Calculated minimum direct gap, electron affinity and ionisation energy of films with (10-10) faces

Included here are 6 films with (10-10) faces, each with its minimum direct gap, electron affinity and ionisation energy. The calculations were carried out in GPAW at the revPBE+D3(BJ) level. Structures were taken as relaxed with PBE prior to the calculations reported here.

| crystal | crystal structure | film | minimum direct gap (eV) | electron affinity (eV) | ionisation energy (eV) |
|---|---|---|---|---|---|
| GaN(10-10) | wurtzite | 11.2 Å | 1.62 | 3.987 | 5.540 |
| InP(10-10) | wurtzite | 7.3 Å | 1.32 | 3.767 | 5.088 |
| Li4ICl3(10-10) | – | 14 Å, I at the surface | 3.70 | 1.731 | 5.433 |
| Li4BrCl3(10-10) | – | 14 Å, Br at the surface | 5.07 | 1.436 | 6.502 |
| LiCl(10-10) | – | 14 Å, Cl at the surface | 6.04 | 1.097 | 7.092 |
| Li4Cl3F(10-10) | – | 14 Å, F at the surface | 6.15 | 0.537 | 6.689 |

On the whole, minimum direct gap and electron affinity move in opposite directions: where the minimum direct gap is larger, the electron affinity tends to be smaller. GaN(10-10) and InP(10-10) go against this tendency. The minimum direct gap of GaN(10-10) is larger (1.62 eV compared with 1.32 eV), but its electron affinity, at 3.987 eV, is larger than the 3.767 eV of InP(10-10).